Band gap and refractive index at 589 nm of crystals of three elements

The table below lists band gap and refractive index at 589 nm for 16 crystals of three elements, calculated with r2SCAN in VASP.

| crystal | structure | band gap (eV) | refractive index at 589 nm |
|---|---|---|---|
| TiSnBr6 | Fm-3m | 1.5 | 3.77 |
| CdPbP2 | P-4m2 | 0.0 | 3.09 |
| Ca3SnO | Pm-3m | 0.2 | 2.98 |
| ScAgS2 | I-42d | 2.0 | 2.83 |
| AgAuSn8 | C222 | 0.0 | 2.70 |
| CaTiO3 | cubic perovskite | 2.3 | 2.51 |
| Ta2PdO6 | P4_2/mnm | 0.0 | 2.51 |
| AlCuO2 | P6_3/mmc | 2.3 | 2.48 |
| ScAgO2 | R-3m | 2.5 | 2.47 |
| Mg4Se3O | Pm-3m | 2.1 | 2.47 |
| TlCuS2 | P-4m2 | 0.0 | 2.41 |
| La2CuO4 | I4/mmm | 0.0 | 1.72 |
| TlSbF8 | Amm2 | 1.9 | 1.69 |
| In8AgAu | C222 | 0.0 | 1.51 |
| ZrPdF6 | R-3 | 0.0 | 1.39 |
| SrMoO3 | I4/mcm | 0.0 | 0.11 |

The refractive index at 589 nm of TiSnBr6 is the highest in the set (3.77), and that of SrMoO3 is the lowest (0.11). Knowing the refractive index at 589 nm of a crystal here tells you little about its band gap. With refractive index at 589 nm at 1.72 and 1.69, La2CuO4 and TlSbF8 are almost equal there, yet their band gap differs: 0.0 eV against 1.9 eV.